# Calculated ionisation energy, band gap and electron affinity for films that contain aluminium

The table below lists the ionisation energy, band gap and electron affinity of 12 films that contain aluminium, all calculated with r2SCAN in VASP 6.6.1. The crystal structures were relaxed beforehand with PBE, a different method from the one used for these values.

| crystal | crystal structure | film | ionisation energy (eV) | band gap (eV) | electron affinity (eV) |
|---|---|---|---|---|---|
| NbAlO4(010) | Cmmm | 13.2 Å | 7.42 | 2.06 | 5.360 |
| AlP(10-10) | wurtzite | 13.5 Å | 5.94 | 2.09 | 3.852 |
| Al2GaAs3(100) | – | 8 Å, As at the surface | 5.53 | 1.45 | 4.079 |
| AlInP2(11-20) | R3m | 6.1 Å | 5.65 | 0.88 | 4.773 |
| AlCuS2(110) | I-42d | 9.4 Å | 5.69 | 1.72 | 3.970 |
| LiAlO2(11-20) | R-3m | 8.5 Å | 6.17 | 4.19 | 1.984 |
| Al2CS(11-20) | P3m1 | 6.9 Å | 5.04 | 1.88 | 3.151 |
| AlInO3(100) | C2/m | 12.8 Å | 6.97 | 3.01 | 3.959 |
| AlAs(110) | – | 12 Å, As at the surface | 5.63 | 1.36 | 4.272 |
| AlN(11-20) | wurtzite | 7.8 Å | 5.88 | 3.20 | 2.677 |
| GaAlN2(010) | Pmc2_1 | 11.0 Å | 5.98 | 2.51 | 3.466 |
| AlGaInP3(010) | Imm2 | 8.0 Å | 5.62 | 1.54 | 4.083 |

- In the ionisation energy column the two ends are NbAlO4(010) and Al2CS(11-20): NbAlO4(010) has the highest ionisation energy with 7.42 eV, and Al2CS(11-20) the lowest ionisation energy with 5.04 eV.
- There is a tendency in the table: a higher ionisation energy mostly comes with a larger band gap.
- The tendency does not hold for NbAlO4(010) and AlN(11-20). The ionisation energy of NbAlO4(010) is higher, 7.42 eV compared with 5.88 eV, but its band gap, 2.06 eV, is smaller than that of AlN(11-20), 3.20 eV.
- For the 3 crystals that contain oxygen, the ionisation energy averages 6.85 eV, compared with 5.66 eV for all the others.